### Crystals of space group P4/nmm that contain palladium: calculated mean nearest-neighbour distance, product of resistivity and mean free path and lattice parameter c

For 6 crystals of space group P4/nmm that contain palladium I calculated the mean nearest-neighbour distance, product of resistivity and mean free path and lattice parameter c with PBE in VASP 6.6.1. The results are in the table that follows. I derived the mean atomic mass from each formula. It is not an output of the calculations.

\begin{tabular}{lrrrr}
\hline
crystal & mean atomic mass (u) & mean nearest-neighbour distance (Å) & resistivity × mean free path (×10⁻¹⁶ Ω m²) & c (Å) \\
\hline
NiPdGe & 79 & 2.42 & 28.4 & 6.294 \\
TaPd & 144 & 2.72 & 11.9 & 6.089 \\
PdIrGe & 124 & 2.45 & 10.9 & 6.334 \\
PdMoGe & 92 & 2.61 & 9.8 & 6.732 \\
CuPd & 85 & 2.58 & 8.6 & 7.176 \\
TiPdGe & 76 & 2.61 & 7.9 & 6.731 \\
\hline
\end{tabular}

The product of resistivity and mean free path ranges from 7.9 ×10⁻¹⁶ Ω m² for TiPdGe to 28.4 ×10⁻¹⁶ Ω m² for NiPdGe. In general, a larger product of resistivity and mean free path goes with a smaller lattice parameter c in this set, with some exceptions. One exception is NiPdGe: its product of resistivity and mean free path is larger than that of TaPd (28.4 ×10⁻¹⁶ Ω m² against 11.9 ×10⁻¹⁶ Ω m²), yet its lattice parameter c is larger (6.294 Å against 6.089 Å).